# Distance to the site's neighbours and change in volume per atom of point defects in crystals that contain gold

The following table gathers 14 point defects in crystals that contain gold, together with their distance to the site's neighbours and change in volume per atom as calculated at the PBE level in VASP 6.6.1.

| crystal | crystal structure | defect | mean distance to neighbours (Å) | change in volume (%) |
|---|---|---|---|---|
| Be4CdAu3 | R3 | 12.5% Zn | 2.86 | 3.9 |
| ZnAu | CsCl type | 12.5% In | 2.89 | 3.0 |
| Rb3AuO2 | R-3c | Zn-doped, cell of 24 atoms | 1.82 | 2.5 |
| Li3Au | Fm-3m | Ag-doped, cell of 32 atoms | 2.77 | 0.9 |
| Cu3Au | Cu3Au type | Hg-doped, cell of 32 atoms | 2.71 | 0.8 |
| Rb4Au7Sn2 | R-3m | Cs-doped, cell of 26 atoms | 3.96 | 0.5 |
| Au2S | Pn-3m | P-doped, cell of 24 atoms | 2.29 | 0.4 |
| Cu2AuAsS4 | P-42m | Mg-doped, cell of 32 atoms | 2.44 | 0.3 |
| Mg3Au | P6_3/mmc | Ga-doped, cell of 32 atoms | 2.98 | 0.3 |
| ScAuGe | P6_3mc | Pt-doped, cell of 36 atoms | 2.68 | -0.5 |
| AuPd | P4/nmm | Cu-doped, cell of 32 atoms | 2.80 | -0.5 |
| AuSb2 | Pa-3 | 25% Zn | 2.80 | -0.7 |
| Au5Sn | R32 | 5% Pd | 2.96 | -0.7 |
| YCu4Au | F-43m | Sc-doped, cell of 24 atoms | 2.94 | -1.6 |

The change in volume per atom is largest for Be4CdAu3 with 12.5% Zn, at 3.9 %, and smallest for Sc-doped YCu4Au, at -1.6 %. For this set of crystals, the distance to the site's neighbours neither rises nor falls in any recognisable way with the change in volume per atom.